The calculations covered 13 crystals that contain manganese. They were done in VASP with PBE. The table records the density, formation energy, net spin moment per atom and volume per atom for each.

| crystal | structure | density (g/cm³) | formation energy (eV/atom) | net moment per atom (μB) | volume per atom (Å³) |
|---|---|---|---|---|---|
| Li2V3MnO8 | R3m | 4.04 | −2.22 | 0.571 | 10.255 |
| MnFeP2O6 | R3 | 2.87 | −1.56 | 0.100 | 15.538 |
| Mn2BiAsO6 | R3 | 6.20 | −1.39 | 0.800 | 13.116 |
| Mn4AsP3 | P-6m2 | 5.92 | −0.42 | 1.071 | 13.588 |
| CaMnSi | P4/nmm | 3.40 | −0.37 | 0.658 | 20.012 |
| TiVMnCo | P4mm | 7.05 | −0.30 | 0.221 | 12.515 |
| MnFeB8 | C2/m | 4.48 | −0.22 | 0.049 | 7.316 |
| MnCoSb2As2 | Pm | 7.47 | −0.15 | 0.339 | 18.780 |
| MnZnAlCu | P4mm | 6.61 | −0.14 | 0.605 | 13.246 |
| MnFe4Co3Pt2 | Pm | 11.08 | −0.10 | 2.043 | 12.668 |
| MnIn2Ni | P4/mmm | 8.52 | 0.05 | 0.802 | 16.726 |
| MnFe2Ni | Pmmm | 7.93 | 0.06 | 2.152 | 11.803 |
| MnCoBi4 | P2/m | 10.56 | 0.17 | 0.469 | 24.895 |

In these crystals, the volume per atom did not follow the formation energy in any clear way. Among the crystals that contain iron, 4 in all, the volume per atom averaged 11.831 Å³. The remaining crystals averaged 15.904 Å³. The largest volume per atom belonged to MnCoBi4. It came to 24.895 Å³. The smallest belonged to MnFeB8, at 7.316 Å³.